We calculated the densities of states near the Fermi level for 16 crystals of space group I-4m2 with revTPSS in VASP, and the results are listed below. Keep in mind that the structures were first relaxed with PBEsol, and only then were the values calculated with another method. The mean atomic mass is worked out from the formula, not from the calculations.

```
crystal,DOS within 0.2 eV of the Fermi level (states/eV per atom),mean atomic mass (u)
Ti4CN,0.51,36
Cu3Pd3Sb2,0.50,94
Si3GeC2,0.20,30
Ag3Pd3Sb2,0.48,111
WMoC,0.41,97
TaSi,0.50,105
InGeBiTe4,0.33,130
DyNbS4,0.90,64
SiSn,0.40,73
SiGe,0.36,50
TiWO4,0.30,49
HfVO4,0.54,49
InSi,0.47,71
GePb3C2,0.25,120
InGeSbS4,0.10,62
TiAlAgRu,0.66,71
```

- The density of states near the Fermi level does not follow the mean atomic mass in any clear way for these crystals.
- The highest density of states near the Fermi level belongs to DyNbS4 (0.90 states/eV per atom), and the lowest to InGeSbS4 (0.10 states/eV per atom).
- The 5 crystals that contain germanium have a mean density of states near the Fermi level of 0.25 states/eV per atom. For the others, the mean is 0.52 states/eV per atom.

One caution: these calculations can't show whether every crystal here can be made. Some are only known on paper.